The table lists the shear modulus, volume per atom and elastic constant C33 of 11 crystals that contain phosphorus. All values were calculated with CHGNet 0.3.0 in the chgnet package. Keep in mind that calculations of this kind cannot tell us whether every crystal here can be made. Some are known only on paper.

```
crystal	structure	shear modulus (GPa)	volume per atom (Å³)	C33 (GPa)
ZnSnP2	I-42d	12	23.2	73
CuSnPF	P4/mmm	14	18.2	238
ZnSiP2	I-42d	15	19.3	66
GaP	wurtzite	16	20.8	124
GaP	R-3m	16	21.0	86
GaAlP2	P-4m2	18	20.9	85
ZnSnPF	P4/mmm	20	19.1	174
BP	wurtzite	27	11.7	199
WP	WC type	33	14.4	359
NbP	I4_1md	37	16.2	189
InNi2PO6	R3	52	10.0	254
```

The shear modulus and the volume per atom mostly move in opposite ways. A crystal with a higher shear modulus usually has a smaller volume per atom. The trend has exceptions. One is GaAlP2. Its shear modulus is 18 GPa, above the 14 GPa of CuSnPF. But its volume per atom, 20.9 Å³, is larger than the 18.2 Å³ of CuSnPF. Now group the crystals. Those that contain tin number 3. Their shear modulus averages 15 GPa, against 27 GPa for the others.